Results for films that contain arsenic: band gap, mean nearest-neighbour distance and ionisation energy

Calculations with PBE in GPAW were carried out for 12 films that contain arsenic, and the resulting band gap, mean nearest-neighbour distance and ionisation energy are collected below.

| crystal | crystal structure | film | band gap (eV) | mean nearest-neighbour distance (Å) | ionisation energy (eV) |
|---|---|---|---|---|---|
| K4BeAsP(11-20) | R3m | 5.7 Å | 0.52 | 2.63 | 1.99 |
| Li3As(110) | Fm-3m | 15.2 Å | 1.12 | 2.59 | 3.94 |
| Al2B3As5(100) | C2 | 4.1 Å | 0.25 | 2.10 | 4.53 |
| AlGa2Sb2As(010) | Imm2 | 8.6 Å | 0.77 | 2.58 | 4.68 |
| AlIn2As3(11-20) | P3m1 | 6.4 Å | 0.53 | 2.56 | 5.09 |
| GaAlAs2(11-20) | R3m | 12.2 Å | 1.01 | 2.47 | 5.13 |
| AlInAs2(11-20) | R3m | 6.3 Å | 0.48 | 2.52 | 5.16 |
| Al4SbAsP2(010) | Cm | 8.1 Å | 1.12 | 2.41 | 5.35 |
| MgSnAs2(11-20) | R3m | 4.3 Å | 1.25 | 2.56 | 5.39 |
| Al5AsP4(100) | I-4 | 4.4 Å | 0.83 | 2.31 | 5.48 |
| Na3AsS4(001) | P-42_1c | 7.2 Å | 2.17 | 2.44 | 6.23 |
| Mg2As2O7(110) | C2/m | 10.3 Å | 3.20 | 1.78 | 7.64 |

On the whole, the mean nearest-neighbour distance is smaller where the ionisation energy is higher, although the tendency is not strict. The tendency does not hold for MgSnAs2(11-20) compared with Al2B3As5(100). With ionisation energy values of 5.39 eV and 4.53 eV, their mean nearest-neighbour distances are 2.56 Å and 2.10 Å, so the mean nearest-neighbour distance of MgSnAs2(11-20) is larger.